## Calculated formation energy, density and volume per atom for crystals of three elements

This table collects calculated formation energy, density and volume per atom for 12 crystals of three elements. The calculations used rev-vdW-DF2 and were carried out in CP2K 2026.2. The mean atomic mass is computed from the formula and is not an output of the calculations.

| crystal | structure | formation energy (eV/atom) | mean atomic mass (u) | density (g/cm³) | volume per atom (Å³) |
|---|---|---|---|---|---|
| Ta3SiGe4 | P-43m | 0.92 | 107.68 | 7.26 | 24.623 |
| Si3Sn4C | Pm | 0.29 | 71.39 | 5.14 | 23.044 |
| Re4Te7S | Cm | 0.14 | 139.17 | 9.30 | 24.841 |
| Ga2Ge2Te5 | P-3m1 | -0.16 | 102.52 | 6.06 | 28.081 |
| Li2InAg | F-43m | -0.28 | 59.14 | 5.50 | 17.851 |
| Hf3WTe8 | Imm2 | -0.50 | 145.01 | 8.10 | 29.722 |
| NbPt2Si3 | Pmc2_1 | -0.64 | 94.55 | 10.13 | 15.492 |
| Ta2PbS6 | C2/m | -0.98 | 84.61 | 6.83 | 20.568 |
| HfPdS4 | P2/m | -1.02 | 68.86 | 5.65 | 20.232 |
| Hf4Se7S | P3m1 | -1.44 | 108.23 | 7.24 | 24.827 |
| Rb3LiI4 | Pm-3m | -1.64 | 96.37 | 3.51 | 45.602 |
| YScN2 | P4/mmm | -2.01 | 40.47 | 5.13 | 13.105 |

Crystals with a higher mean atomic mass tend to have a larger volume per atom as well, though not without exception. Compare Re4Te7S and Rb3LiI4: the mean atomic mass is 139.17 u for Re4Te7S and 96.37 u for Rb3LiI4, so Re4Te7S has the higher mean atomic mass. Its volume per atom is nevertheless smaller, at 24.841 Å³ against 45.602 Å³. The comparison of NbPt2Si3 with Si3Sn4C gives another exception. Although NbPt2Si3 has a higher mean atomic mass (94.55 u versus 71.39 u), its volume per atom is smaller: 15.492 Å³ against 23.044 Å³ for Si3Sn4C. The largest and smallest values of volume per atom are found for Rb3LiI4 (45.602 Å³) and YScN2 (13.105 Å³) respectively. For NbPt2Si3 and Rb3LiI4, the mean atomic mass hardly differs (94.55 u against 96.37 u), whereas the volume per atom differs markedly (15.492 Å³ against 45.602 Å³).